Set: 6 crystals that contain lead. Quantities: net spin moments per atom. Source: HISS calculations in the unnamed plane-wave code. The crystal structures were relaxed beforehand with r2SCAN. The mean atomic mass is not a calculated result. It follows from the formula.

<table>
<tr><th>crystal</th><th>structure</th><th>mean atomic mass (u)</th><th>net moment per atom (μB)</th></tr>
<tr><td>InFe2Pb</td><td>Imm2</td><td>108.43</td><td>1.36</td></tr>
<tr><td>InFe6Pb5</td><td>Imm2</td><td>123.82</td><td>1.44</td></tr>
<tr><td>MnPbO2</td><td>Cmcm</td><td>73.53</td><td>0.75</td></tr>
<tr><td>FePb</td><td>P6/mmm</td><td>131.52</td><td>1.48</td></tr>
<tr><td>In5Fe6Pb</td><td>Immm</td><td>93.03</td><td>1.30</td></tr>
<tr><td>FePbO2</td><td>Cmcm</td><td>73.76</td><td>0.50</td></tr>
</table>

- The net spin moment per atom spans from 0.50 μB for FePbO2 to 1.48 μB for FePb.
- A larger net spin moment per atom usually goes with a higher mean atomic mass in this table.
- The trend fails for MnPbO2 against FePbO2. Net spin moment per atom: 0.75 μB and 0.50 μB. Mean atomic mass: 73.53 u and 73.76 u. The mean atomic mass of MnPbO2 is lower despite the larger net spin moment per atom.
- The 3 crystals that contain indium have a mean net spin moment per atom of 1.37 μB. The rest average 0.91 μB.